All 10 films that contain aluminium in the table were run with r2SCAN in VASP, and the columns give surface energy, electron affinity and minimum direct gap.

| crystal | crystal structure | film | surface energy (J/m²) | electron affinity (eV) | minimum direct gap (eV) |
|---|---|---|---|---|---|
| Al2GaAsP2(11-20) | P3m1 | 5.9 Å | 0.98 | 5.0 | 0.8 |
| AlGa4P5(11-20) | R3m | 5.8 Å | 1.00 | 5.0 | 0.8 |
| Al4GaP5(100) | Imm2 | 5.8 Å | 1.09 | 5.0 | 0.9 |
| Al2GaSb2As(010) | Imm2 | 12.7 Å | 0.67 | 4.3 | 1.0 |
| Al2B3As5(100) | C2 | 16.5 Å | 1.56 | 3.7 | 1.1 |
| AlIn2As2P(010) | Imm2 | 18.7 Å | 0.61 | 3.9 | 1.3 |
| AlGa2InSb4(11-20) | R3m | 4.4 Å | 0.44 | 3.8 | 1.6 |
| InAlSb2(11-20) | P3m1 | 4.5 Å | 0.42 | 3.7 | 1.7 |
| AlInSbP(11-20) | R3m | 4.3 Å | 0.53 | 3.6 | 2.1 |
| YAlO3(11-20) | R-3c | 5.3 Å | 1.41 | 2.0 | 4.6 |

Splitting the table, the 5 crystals that contain gallium average 1.0 eV in minimum direct gap, and the others 2.2 eV. Crystals with a larger minimum direct gap mostly have a smaller electron affinity, though not in every case. Against the tendency, AlGa2InSb4(11-20) and Al2B3As5(100) stand the other way round in electron affinity: AlGa2InSb4(11-20) has the larger minimum direct gap (1.6 eV vs. 1.1 eV), but an electron affinity of 3.8 eV, which is larger than 3.7 eV.